## Crystals of three elements: formation energy, density, shear modulus and Debye temperature

Below are 13 crystals of three elements with their formation energy, density, shear modulus and Debye temperature. All values come from r2SCAN calculations run in the unnamed plane-wave code.

| crystal | structure | formation energy (eV/atom) | density (g/cm³) | shear modulus (GPa) | elastic Debye temperature (K) |
|---|---|---|---|---|---|
| TiAl2Rh | P3m1 | -0.41 | 5.6 | 61.4 | 444.9 |
| HfTi3N2 | Amm2 | -1.41 | 7.4 | 115.0 | 553.7 |
| Mg6Te5Se | C2/m | -1.05 | 4.7 | 35.2 | 306.5 |
| Nb3AlC2 | P6_3/mmc | -0.68 | 6.8 | 145.4 | 641.3 |
| Mo2AsN | P-6m2 | -0.18 | 9.1 | 135.2 | 546.6 |
| Ac2ZnSn | Heusler | -0.49 | 8.2 | 18.2 | 156.1 |
| ZrTaSi2 | R-3m | -0.42 | 7.5 | 63.7 | 368.7 |
| ZrHfSi4 | P-1 | -0.61 | 6.4 | 99.3 | 507.9 |
| AuPS4 | I-4 | -0.10 | 4.3 | 13.1 | 204.0 |
| Al2RhMo | P4/mmm | -0.54 | 7.4 | 100.9 | 505.7 |
| NaMgF3 | Cmcm | -3.48 | 3.2 | 38.5 | 520.1 |
| CoPtSi | half-Heusler | -0.50 | 11.5 | 83.8 | 377.9 |
| TaNbP2 | P-6m2 | -1.06 | 8.8 | 125.5 | 497.8 |

Sorting by Debye temperature roughly sorts by shear modulus too: a higher Debye temperature mostly goes with a higher shear modulus. The tendency does not hold for NaMgF3 and CoPtSi. With a Debye temperature of 520.1 K against 377.9 K, NaMgF3 still has a shear modulus of 38.5 GPa, which is lower than the 83.8 GPa of CoPtSi. Crystals that contain aluminium (3 of them) average 530.6 K in Debye temperature, compared with 403.9 K for the remaining entries.